**Table of elastic constant C44, density and Poisson's ratio for crystals of space group F-43m**

Calculated values of elastic constant C44, density and Poisson's ratio are given below for 9 crystals of space group F-43m. All were obtained with SevenNet-0 in SevenNet.

```
crystal,C44 (GPa),density (g/cm³),Poisson's ratio
TaCoW2,54.9,16.483,0.431
NbCo4W,75.9,11.376,0.378
FeCoNi2,110.9,8.778,0.365
ZrMnAlCo,50.9,6.721,0.398
TiNbAlMo,22.9,6.667,0.448
BaSrTiNbO6,77.0,5.735,0.283
MgZnIn4N4F4,32.2,5.521,0.364
MgAl4CdO8,100.3,4.287,0.330
MgSc2N2F2,36.6,3.120,0.359
```

A higher density mostly goes with a higher Poisson's ratio. One departure from this is found for NbCo4W compared with TiNbAlMo. The density is higher for NbCo4W (11.376 g/cm³ against 6.667 g/cm³), but the Poisson's ratio is lower (0.378 against 0.448). For BaSrTiNbO6, a higher density is obtained than for MgSc2N2F2 (5.735 g/cm³ against 3.120 g/cm³). Even so, the Poisson's ratio of BaSrTiNbO6 (0.283) is lower than that of MgSc2N2F2 (0.359), so this pair runs counter to the tendency as well. The highest Poisson's ratio in the table is found for TiNbAlMo (0.448), the lowest for BaSrTiNbO6 (0.283).